# Data: degree of spin polarisation near the Fermi level, Fermi velocity and density of states near the Fermi level of crystals of space group P4/mmm

The table lists degree of spin polarisation near the Fermi level, Fermi velocity and density of states near the Fermi level for 10 crystals of space group P4/mmm, calculated with r2SCAN in VASP. The crystal structures were relaxed beforehand with PBEsol.

```
crystal,degree of spin polarisation (%),mean Fermi velocity (×10⁵ m/s),DOS within 0.2 eV of the Fermi level (states/eV per atom)
Mn2FeNi,67.6,2.6,0.5
Co2NiRh,58.1,3.7,0.9
MnAl,45.4,5.0,0.5
HfCrN2,32.6,6.4,0.3
Ca2CoAg,63.6,2.7,0.7
FeCo2Ni,64.1,4.1,0.7
NiAg2Rh,64.8,3.4,1.0
Co2SiGe,21.0,7.2,0.2
Fe3Pt,64.5,3.3,0.7
Co2NiPd,64.5,3.8,0.8
```

The highest degree of spin polarisation near the Fermi level belongs to Mn2FeNi, at 67.6 %. The lowest belongs to Co2SiGe, at 21.0 %. Fermi velocity and degree of spin polarisation near the Fermi level tend to move in opposite directions: where Fermi velocity is higher, degree of spin polarisation near the Fermi level is mostly lower. One exception: Co2NiPd, with Fermi velocity 3.8 ×10⁵ m/s, has a degree of spin polarisation near the Fermi level of 64.5 %, while Ca2CoAg, with Fermi velocity 2.7 ×10⁵ m/s, has 63.6 %. So Co2NiPd has the higher Fermi velocity but its degree of spin polarisation near the Fermi level is higher. Crystals that contain nickel (5 of them) average 63.8 % in degree of spin polarisation near the Fermi level. The remaining crystals average 45.4 %.